Using the unnamed code at the r2SCAN+D3(BJ)-ATM level, we calculated the mean nearest-neighbour distance and ionisation energy of 15 films with (001) faces that contain oxygen. The results are tabulated below.

```
crystal,crystal structure,film,mean nearest-neighbour distance (Å),ionisation energy (eV)
Cs2O(001),Pnnm,10.5 Å,2.819,1.618
Mg4VO5(001),I4/m,8.5 Å,2.083,1.837
Zr5Si5Se4O16(001),–,"13 Å, Se at the surface",1.810,4.986
Mg4Zn3O7(001),C2/m,13.4 Å,2.041,5.497
LaScO3(001),Pnma,11.3 Å,2.123,5.804
LaBiO4(001),C2/c,4.1 Å,2.146,6.084
Zr5Si5S4O16(001),–,"13 Å, S at the surface",1.791,6.215
SiGeN2O(001),P2_1,4.8 Å,1.695,6.678
ThGeO4(001),I4_1/a,11.5 Å,1.862,7.034
NbGaO4(001),P2/c,12.4 Å,1.894,7.151
TaAlO4(001),C2/m,18.4 Å,1.859,7.175
CaSO4(001),Cmcm,10.5 Å,1.616,7.451
ZrSiO4(001),–,"13 Å, O at the surface",1.728,7.736
ScVO4(001),I4_1/a,5.3 Å,1.771,8.178
SiO2(001),P4_2/mnm,5.4 Å,1.664,8.264
```

As a rule, though not in every case, the ionisation energy is lower where the mean nearest-neighbour distance is larger. Compare LaBiO4(001) with Zr5Si5Se4O16(001): the former has the larger mean nearest-neighbour distance, at 2.146 Å against 1.810 Å, but its ionisation energy of 6.084 eV is higher than the 4.986 eV of Zr5Si5Se4O16(001). Mg4VO5(001) and LaScO3(001) have almost the same mean nearest-neighbour distance (2.083 Å and 2.123 Å) but clearly different values of ionisation energy (1.837 eV and 5.804 eV).